Substitution energy, distance to the site's neighbours and change in volume per atom across a set of point defects in crystals that contain silicon

For 11 point defects in crystals that contain silicon, we calculated the substitution energy, distance to the site's neighbours and change in volume per atom with PBE, running VASP. Here is what came out.

\begin{tabular}{lrrrrr}
\hline
crystal & crystal structure & defect & substitution energy (eV) & mean distance to neighbours (Å) & change in volume (\%) \\
\hline
Ta2Si & antifluorite & B-doped, cell of 24 atoms & -0.02 & 2.4804 & -2.3 \\
WSiC2 & P3m1 & B-doped, cell of 32 atoms & 1.80 & 1.7656 & -1.9 \\
TiSiC2 & P3m1 & Bi-doped, cell of 48 atoms & 3.63 & 2.2938 & 2.7 \\
Si3N4 & P6\_3/m & Sn-doped, cell of 28 atoms & 4.32 & 1.9864 & 4.2 \\
Si & diamond & C-doped, cell of 54 atoms & 1.55 & 2.0418 & -2.2 \\
SiGe5N8 & Pm & Sb-doped, cell of 28 atoms & 3.51 & 2.0505 & 3.6 \\
Mo3Si & Pm-3n & As-doped, cell of 32 atoms & 1.15 & 2.7670 & 0.4 \\
ZrSi2Ge3N8 & Imm2 & Sn-doped, cell of 28 atoms & 0.98 & 2.1419 & 2.6 \\
MgSiN2 & R-3m & In-doped, cell of 28 atoms & 6.10 & 2.2927 & 4.9 \\
SiGe3O8 & Cmmm & As-doped, cell of 24 atoms & 6.40 & 2.4605 & 35.8 \\
Si3SnO8 & C2/m & In-doped, cell of 36 atoms & 5.54 & 2.1147 & 6.5 \\
\hline
\end{tabular}

On the whole, the change in volume per atom follows the substitution energy upward, although some crystals may not fit the trend. The trend does not hold for B-doped WSiC2 compared with Sn-doped ZrSi2Ge3N8. With 1.80 eV against 0.98 eV, B-doped WSiC2 has the higher substitution energy, but its change in volume per atom of -1.9 % is smaller than that of Sn-doped ZrSi2Ge3N8, which is 2.6 %. The change in volume per atom is largest for As-doped SiGe3O8 and smallest for B-doped Ta2Si, with values of 35.8 % and -2.3 %. Averaged over the 3 crystals that contain germanium, the change in volume per atom is 14.0 %. The other crystals average 1.5 %. All defects here are neutral. Their energies refer to atoms exchanged with the pure elements.